The following table covers 11 crystals of space group R-3m that contain copper. It shows their calculated band gaps, obtained with WC in GPAW. The crystal structures were relaxed beforehand with r2SCAN, a different method from the one used for these values. The mean atomic mass is not a calculated result. It follows directly from the formula of each crystal.

```
crystal,band gap (eV),mean atomic mass (u)
CuCrO2,1.01,36.88
GaCuO2,0.91,41.32
GaCuS2,0.49,49.35
CuBiF4,0.81,58.09
TaCuN2,0.46,68.13
SrGaCu2,0.00,71.11
CuAg,0.00,85.71
CuAsTe2,0.00,98.42
CuSbTe2,0.00,110.13
LaCuTe2,0.73,114.41
CuBiTe2,0.00,131.93
```

Most crystals with a larger band gap have a lower mean atomic mass. This is a tendency, not a strict rule. LaCuTe2 and SrGaCu2 go against this tendency. LaCuTe2 has the larger band gap of the two (0.73 eV and 0.00 eV), but its mean atomic mass of 114.41 u is higher than that of SrGaCu2, which is 71.11 u.